Lattice parameter c and density for a set of crystals of space group Cm that contain arsenic

Each row is one of 6 crystals of space group Cm that contain arsenic. The columns give the lattice parameter c and density. These are calculated values, obtained with r2SCAN+SOC in the unnamed plane-wave code.

| crystal | c (Å) | density (g/cm³) |
|---|---|---|
| Ga3InSb2AsP | 7.2849 | 5.3 |
| Ga3BAs3N | 6.4244 | 5.4 |
| Al2InSb2As | 6.1315 | 4.7 |
| VMoGe3As | 9.3410 | 8.2 |
| Al2GaSb2As | 5.9928 | 4.5 |
| Zn3In3As2PTe3 | 7.4564 | 5.4 |

The lattice parameter c is largest for VMoGe3As and smallest for Al2GaSb2As. The values are 9.3410 Å and 5.9928 Å. Sorting by density roughly sorts by lattice parameter c too. Crystals with a higher density mostly have a larger lattice parameter c. One exception is Ga3BAs3N. It has a higher density than Ga3InSb2AsP (5.4 g/cm³ against 5.3 g/cm³), but its lattice parameter c is smaller (6.4244 Å against 7.2849 Å).